Calculated formation energy, effective electron mass and effective hole mass of crystals that contain sulfur

Below are formation energy, effective electron mass and effective hole mass for 9 crystals that contain sulfur. These are calculated values, obtained with r2SCAN in the unnamed plane-wave code.

\begin{tabular}{lrrrr}
\hline
crystal & structure & formation energy (eV/atom) & electron mass (mₑ) & hole mass (mₑ) \\
\hline
SrMnSO6 & P312 & -1.940 & 1.3 & 2.26 \\
Al2TeS2 & I4\_1md & -1.053 & 0.5 & 1.76 \\
HfSiS4 & I4\_1/amd & -1.179 & 0.4 & 0.97 \\
Zn2AlAgSe2S2 & Fmm2 & -0.861 & 0.2 & 0.93 \\
CsInS2 & I4/mcm & -1.153 & 0.3 & 0.82 \\
ZnPb2Se2S & I-4m2 & -0.514 & 0.5 & 0.58 \\
MgZn4S5 & Imm2 & -1.124 & 0.2 & 0.46 \\
Cu2Ag2SO & Cmm2 & -0.252 & 0.6 & 0.36 \\
Cd3HgTe2SeS & Cm & -0.537 & 0.1 & 0.17 \\
\hline
\end{tabular}

The formation energy ranges from -1.940 eV/atom for SrMnSO6 to -0.252 eV/atom for Cu2Ag2SO. Where the effective hole mass is larger, the formation energy is mostly lower. An exception: Al2TeS2 has a larger effective hole mass than CsInS2 (1.76 mₑ against 0.82 mₑ), yet its formation energy of -1.053 eV/atom is higher than the -1.153 eV/atom of CsInS2. Mean formation energy: -0.637 eV/atom for the 3 crystals that contain selenium, -1.117 eV/atom for the rest. Not all of these crystals are known to be makeable. The calculations do not settle this, and some exist only on paper.